This entry records mean nearest-neighbour distance and surface energy of 10 films with (111) faces. The values were calculated with MACE-MPA-0, using MACE.

```
crystal	crystal structure	film	mean nearest-neighbour distance (Å)	surface energy (J/m²)
Cu2O(111)	Pn-3m	9.9 Å	1.859	0.78
W(111)	bcc	5.5 Å	2.608	3.84
Cs2SnI6(111)	Fm-3m	20.9 Å	3.206	0.04
CoSi2(111)	fluorite	6.2 Å	2.286	1.47
Ru(111)	fcc	13.0 Å	2.633	2.31
AlFe3(111)	Cu3Au type	4.2 Å	2.458	1.80
Co(111)	Fd-3m	13.2 Å	2.386	2.45
Mo(111)	bcc	6.3 Å	2.627	3.24
Co3Au(111)	Cu3Au type	4.2 Å	2.457	1.42
Ni(111)	fcc	4.0 Å	2.449	1.88
```

No clear relation between surface energy and mean nearest-neighbour distance was found in this table. Of the crystals listed, Cs2SnI6(111) had the largest mean nearest-neighbour distance, 3.206 Å, and Cu2O(111) the smallest mean nearest-neighbour distance, 1.859 Å.